# How crystals that contain aluminium compare in mean nearest-neighbour distance, density and formation energy

Here are 9 crystals that contain aluminium, each with its mean nearest-neighbour distance, density and formation energy. The numbers come from calculations with PBE, run in VASP 6.6.1.

\begin{tabular}{lrrrr}
\hline
crystal & structure & mean nearest-neighbour distance (Å) & density (g/cm³) & formation energy (eV/atom) \\
\hline
Al4NiAg3 & R3 & 2.568 & 6.47 & -0.14 \\
TiAl4W & F-43m & 2.676 & 6.14 & -0.09 \\
Al3InO6 & R32 & 1.910 & 4.94 & -2.60 \\
TiAl2Co & I4/mmm & 2.628 & 4.79 & -0.30 \\
ScAl2GaO6 & P-3m1 & 1.920 & 4.28 & -2.82 \\
Al5Ga2AsN8 & P-42m & 1.934 & 4.15 & -0.79 \\
Al2In3P5 & Imm2 & 2.450 & 3.83 & -0.38 \\
AlB3As2P2 & R3m & 2.056 & 3.81 & -0.09 \\
Al6GaBN8 & Cm & 1.821 & 3.62 & -1.15 \\
\hline
\end{tabular}

Al3InO6 and Al5Ga2AsN8 have nearly the same mean nearest-neighbour distance, 1.910 Å and 1.934 Å. Their formation energy differs clearly, -2.60 eV/atom against -0.79 eV/atom. Look down the table, and a pattern appears. A larger mean nearest-neighbour distance generally goes with a higher formation energy. TiAl2Co and AlB3As2P2 break the pattern. The mean nearest-neighbour distance of TiAl2Co, 2.628 Å, is larger than the 2.056 Å of AlB3As2P2. Even so, its formation energy is lower: -0.30 eV/atom against -0.09 eV/atom. The mean formation energy comes to -1.59 eV/atom for the 3 crystals that contain gallium. It comes to -0.60 eV/atom for all the others.